## Crystals that contain oxygen, calculated formation energy and minimum direct gap

The table holds formation energy and minimum direct gap for 13 crystals that contain oxygen. The values come from PBE calculations run in VASP.

| crystal | structure | formation energy (eV/atom) | minimum direct gap (eV) |
|---|---|---|---|
| WMoO6 | P4/mmm | -2.0116 | 0.24 |
| As4TeSeO4 | C2/m | -0.5306 | 0.45 |
| NaNbAl2O6 | P4mm | -2.3479 | 0.50 |
| Zn6CdO7 | C2/m | -1.2271 | 0.59 |
| Sr2GaSbO6 | P4/mmm | -2.1713 | 0.99 |
| GeSn5O6 | Cm | -1.2487 | 1.22 |
| SrMn2O4 | I4_1/a | -2.1008 | 1.22 |
| Ba2NbGaO6 | Pmm2 | -2.6211 | 1.60 |
| Ba3HfTi2O9 | P4/mmm | -3.2067 | 1.91 |
| Mg2CdO3 | Immm | -2.0802 | 2.28 |
| YAl2BiO6 | R32 | -2.6767 | 2.68 |
| YScAl2O6 | I-42m | -3.1856 | 3.01 |
| Ba2Cl2O | Cmmm | -2.4602 | 3.13 |

Of all entries, Ba2Cl2O has the largest minimum direct gap, at 3.13 eV, and WMoO6 the smallest, at 0.24 eV. Crystals with a larger minimum direct gap mostly have a lower formation energy. Ba2Cl2O goes against this: its minimum direct gap is larger than that of Ba3HfTi2O9 (3.13 eV against 1.91 eV), yet its formation energy is higher (-2.4602 eV/atom against -3.2067 eV/atom). For the 3 crystals that contain barium, the mean minimum direct gap is 2.21 eV, against 1.32 eV for the others.